Crystals that contain indium: mean nearest-neighbour distances

Below are mean nearest-neighbour distances of 11 crystals that contain indium. None of the values is measured. They were computed in the unnamed plane-wave code with HSE06. The formula determines the mean atomic mass. No calculation was involved.

```
crystal	structure	mean nearest-neighbour distance (Å)	mean atomic mass (u)
ScInO3	Pmn2_1	2.14	41.55
AlGaIn2P4	R3m	2.41	56.28
In4Cu4Te3SeS4	P1	2.43	81.47
AlIn3Sb3N	P3m1	2.53	93.84
InCdAgSe3	Cm	2.60	95.34
GaIn2SbAs2	P3m1	2.63	95.16
In3Rh2	P-3m1	2.72	110.06
HfInCu2	Heusler	2.77	105.10
InCuSn	half-Heusler	2.77	99.03
InAu2Bi	P-6m2	2.84	179.44
InAg6Sn	P-6m2	2.96	110.09
```

The largest mean nearest-neighbour distance belongs to InAg6Sn, at 2.96 Å. The smallest belongs to ScInO3, at 2.14 Å. Sorting by mean nearest-neighbour distance roughly sorts by mean atomic mass too. The crystals with a larger mean nearest-neighbour distance mostly show a higher mean atomic mass. InCuSn and In3Rh2 form an exception. InCuSn has a larger mean nearest-neighbour distance (2.77 Å against 2.72 Å). Its mean atomic mass is lower all the same (99.03 u against 110.06 u). Whether each crystal can be made is not shown here. Some are purely hypothetical.